The table holds estimated Vickers hardness and mean nearest-neighbour distance for 11 crystals that contain silicon. The values come from PET-OMat-S calculations run in UPET.

| crystal | estimated Vickers hardness (GPa) | mean nearest-neighbour distance (Å) |
|---|---|---|
| SiC5N8 (R-3m) | 23 | 1.451 |
| Si2Ge3SnN8 (Imm2) | 24 | 1.929 |
| Si7Ge (Pm) | 9 | 2.369 |
| Si3Ge (Cmcm) | 9 | 2.385 |
| Si2Ge3Sn2C (R3m) | 2 | 2.391 |
| Si5Sn (Imm2) | 7 | 2.398 |
| SiGe3 (Cm) | 7 | 2.433 |
| Si6GeSn5 (P31m) | 6 | 2.487 |
| SiGe4Sn (Imm2) | 6 | 2.513 |
| SiGeSn2 (Imm2) | 5 | 2.544 |
| SiGeSn2 (P-4m2) | 5 | 2.652 |

As a rule, a larger mean nearest-neighbour distance goes with a lower estimated Vickers hardness, though not in every case. Compare SiGe4Sn with Si2Ge3Sn2C: mean nearest-neighbour distance 2.513 Å against 2.391 Å, estimated Vickers hardness 6 GPa against 2 GPa. The mean nearest-neighbour distance of SiGe4Sn is larger, yet its estimated Vickers hardness is higher.